**Calculated substitution energy and maximum atomic spin moment for point defects in crystals that contain iodine**

Below you'll find substitution energy and maximum atomic spin moment for 9 point defects in crystals that contain iodine. These are calculated values. I used VASP 6.6.1 with PBEsol.

| crystal | crystal structure | defect | substitution energy (eV) | max. spin moment of an atom (μB) |
|---|---|---|---|---|
| YIO | – | F-doped, sheet, cell of 24 atoms | 1.8 | 0.1 |
| Cu3AgI4 | P-43m | Cd-doped, cell of 32 atoms | 1.0 | 0.2 |
| TlAg2I3 | Cmcm | Te-doped, cell of 24 atoms | 1.6 | 0.3 |
| NaI | I4/mmm | Hg-doped, −1.2% biaxial strain in the (001) plane, cell of 32 atoms | 2.9 | 0.3 |
| MgIBr | – | Te-doped, sheet, cell of 36 atoms | 2.4 | 0.3 |
| Cs2PtIBr3 | Amm2 | S-doped, cell of 28 atoms | 1.5 | 0.3 |
| RbKIBr | P4/mmm | Te-doped, cell of 32 atoms | 2.9 | 0.4 |
| CsI | rock salt | Se-doped, cell of 32 atoms | 2.8 | 0.5 |
| BaSrI2F2 | P2_1/m | O-doped, cell of 24 atoms | 3.8 | 0.5 |

For substitution energy, O-doped BaSrI2F2 is at the top with 3.8 eV. Cd-doped Cu3AgI4 is at the bottom with 1.0 eV. Substitution energy and maximum atomic spin moment tend to go together. Where the substitution energy is higher, the maximum atomic spin moment is usually larger too. The trend breaks for F-doped YIO and S-doped Cs2PtIBr3. Their substitution energies are 1.8 eV and 1.5 eV, their maximum atomic spin moments 0.1 μB and 0.3 μB. So F-doped YIO has the higher substitution energy but a smaller maximum atomic spin moment. These are neutral defects. Their energies count atoms as exchanged with the pure elements.